### Films with (001) faces compared by electron affinity, ionisation energy and minimum direct gap

Calculated values of electron affinity, ionisation energy and minimum direct gap for 9 films with (001) faces are collected in the table. The calculations used LDA in CP2K.

| crystal | crystal structure | film | electron affinity (eV) | ionisation energy (eV) | minimum direct gap (eV) |
|---|---|---|---|---|---|
| Al2Ge2O7(001) | C2/c | 9.1 Å | 4.5 | 8.158 | 3.73 |
| SnO2(001) | Pbcn | 10.5 Å | 7.0 | 7.680 | 0.64 |
| CdCl2(001) | Pnnm | 5.8 Å | 4.9 | 7.329 | 2.49 |
| TiO2(001) | – | 14 Å, O at the surface | 4.3 | 6.744 | 2.68 |
| CdBiS2Cl(001) | Pnma | 12.5 Å | 4.4 | 5.271 | 0.87 |
| PbS(001) | rock salt | 14.6 Å | 3.9 | 4.373 | 0.51 |
| SiGe(001) | Pmma | 16.5 Å, H-capped | 3.6 | 4.372 | 0.76 |
| ZnBi(001) | Pbca | 4.1 Å | 3.7 | 4.288 | 0.90 |
| NaMgSb(001) | P4/nmm | 7.6 Å | 2.2 | 3.411 | 1.26 |

Of the crystals in the table, SnO2(001) has the largest electron affinity, 7.0 eV, and NaMgSb(001) the smallest electron affinity, 2.2 eV. As a rule, a higher ionisation energy goes with a larger electron affinity in this table. Compare Al2Ge2O7(001) with SnO2(001): Al2Ge2O7(001) has the higher ionisation energy, 8.158 eV against 7.680 eV, and still its electron affinity (4.5 eV) is smaller than that of SnO2(001) (7.0 eV). A mean electron affinity of 5.3 eV belongs to the 3 crystals that contain oxygen. For the remaining crystals it is 3.8 eV.